**Calculated mean nearest-neighbour distance and surface energy of films that contain oxygen**

The values below are mean nearest-neighbour distance and surface energy of 7 films that contain oxygen, computed with SevenNet-0+D3(BJ) as implemented in SevenNet.

| crystal | crystal structure | film | mean nearest-neighbour distance (Å) | surface energy (J/m²) |
|---|---|---|---|---|
| Mg2ZnO3(001) | Immm | 18.1 Å | 2.08 | 2.49 |
| TaGaO4(010) | P2/c | 16.7 Å | 1.92 | 1.53 |
| LiGeBO4(100) | I-4 | 6.8 Å | 1.61 | 1.35 |
| Nb2O5(010) | Pmmn | 12.9 Å | 1.88 | 0.83 |
| Gd2O3(0001) | P-3m1 | 11.7 Å | 2.31 | 1.14 |
| SrO(110) | rock salt | 7.2 Å | 2.38 | 1.26 |
| SnSiO4(010) | Cmmm | 12.9 Å | 1.86 | 1.43 |

Of all entries, SrO(110) has the largest mean nearest-neighbour distance, 2.38 Å, and LiGeBO4(100) the smallest, 1.61 Å. The data give no sign of a clear connection between surface energy and mean nearest-neighbour distance.